Young's moduli in crystals that contain tin

This entry lists 8 crystals that contain tin together with their Young's moduli, which I obtained from LDA calculations in CP2K. The mean atomic mass is determined by the formula and is not a computed result.

| crystal | structure | mean atomic mass (u) | Young's modulus (GPa) |
|---|---|---|---|
| GeSn3 | P2/m | 107.19 | 74 |
| TiSnSe4 | P3m1 | 80.41 | 48 |
| Si3Ge4Sn | P-43m | 61.69 | 131 |
| Sn5C3 | P-43m | 78.70 | 134 |
| CdSnTeSe | P4mm | 109.42 | 49 |
| Sn3N4 | I-43d | 58.88 | 145 |
| SnPb2SeS2 | I4/mmm | 112.70 | 89 |
| GeSnSe2 | P4/mmm | 87.32 | 104 |

Crystals with a higher Young's modulus mostly have a lower mean atomic mass, though not without exceptions. An exception I find is SnPb2SeS2, whose Young's modulus (89 GPa) is higher than that of TiSnSe4 (48 GPa) while its mean atomic mass (112.70 u) is higher than that of TiSnSe4 (80.41 u).

Mean Young's modulus: 72 GPa over the 4 crystals that contain selenium, 121 GPa over the rest. Of all entries, Sn3N4 comes out with the highest Young's modulus (145 GPa), while TiSnSe4 has the lowest (48 GPa).